Below are the band gap and ionisation energy of 10 films that contain lithium, all computed with PBE0@PBE using GPAW 26.7.0. All crystal structures had been relaxed with another method, PBEsol, before these runs.

```
crystal           crystal structure                     film  band gap (eV)  ionisation energy (eV)
LiAgCl2(11-20)                 R-3m                    3.7 Å            6.1                   8.601
LiNbO3(11-20)                   R3c                   10.3 Å            5.8                   8.522
LiAlO2(001)                P4_12_12                   14.1 Å            6.4                   8.056
LiTaO3(11-20)                   R3c                    5.1 Å            6.4                   7.906
LiInO2(11-20)                  R-3m                    7.9 Å            3.7                   6.974
Li2Ga2S3O(11-20)                  –    8 Å, O at the surface            4.2                   6.948
Li4TaAlO6(010)                 Amm2                    5.2 Å            5.9                   6.818
LiAsSe2(010)                     Cc                   13.5 Å            1.7                   5.814
Li2Se(111)             antifluorite                    6.9 Å            4.7                   5.673
Li4HN(001)                        –  10 Å, Li at the surface            2.6                   3.603
```

Averaged over the 6 crystals that contain oxygen, the band gap is 5.4 eV. For the others it is 3.8 eV. Where the ionisation energy is higher, the band gap is usually larger too. LiNbO3(11-20) goes against this: its ionisation energy is higher than that of LiTaO3(11-20) (8.522 eV against 7.906 eV), yet its band gap is smaller (5.8 eV against 6.4 eV).